In this section I turn to 13 crystals that contain gallium. Their minimum direct gap and effective hole mass, as listed below, come from calculations with LAK that I carried out in VASP 6.6.1. Before these calculations, I relaxed the structures with a different method, r2SCAN.

| crystal | structure | minimum direct gap (eV) | hole mass (mₑ) |
|---|---|---|---|
| LiGaSiO4 | C2/m | 4.6 | 1.695 |
| AlGaB2N4 | R3m | 4.4 | 0.654 |
| AlGaBN3 | P3m1 | 4.2 | 0.596 |
| Sr3Ga2O6 | I4/mmm | 2.7 | 1.143 |
| Ga2CdO4 | spinel | 2.7 | 1.535 |
| AlGa4P5 | R3m | 2.6 | 0.282 |
| Al4GaP5 | Imm2 | 2.4 | 0.363 |
| AlGa3InP5 | R3m | 2.0 | 0.368 |
| GaInP2 | Pmn2_1 | 2.0 | 0.263 |
| AlGaInP3 | P3m1 | 2.0 | 0.321 |
| Ti2GaPt2Sb | I-42d | 1.0 | 0.773 |
| GaInAs2 | Pmn2_1 | 0.8 | 0.125 |
| AlGaIn2Sb2As2 | Cm | 0.6 | 0.124 |

A larger effective hole mass goes, in most cases, with a larger minimum direct gap. I note an exception in Ti2GaPt2Sb and AlGa4P5. Although Ti2GaPt2Sb has a larger effective hole mass (0.773 mₑ) than AlGa4P5 (0.282 mₑ), its minimum direct gap of 1.0 eV is smaller than the 2.6 eV found for AlGa4P5. I find another exception in Ga2CdO4 and AlGaB2N4. With an effective hole mass of 1.535 mₑ, Ga2CdO4 exceeds AlGaB2N4 (0.654 mₑ), but the minimum direct gap of Ga2CdO4, 2.7 eV, is smaller than the 4.4 eV found for AlGaB2N4. I have separated the 3 crystals that contain oxygen from the rest. Their mean effective hole mass is 1.458 mₑ, against 0.387 mₑ for the others. Calculations of this kind do not show whether all of these crystals can be made, and some of them exist only on paper.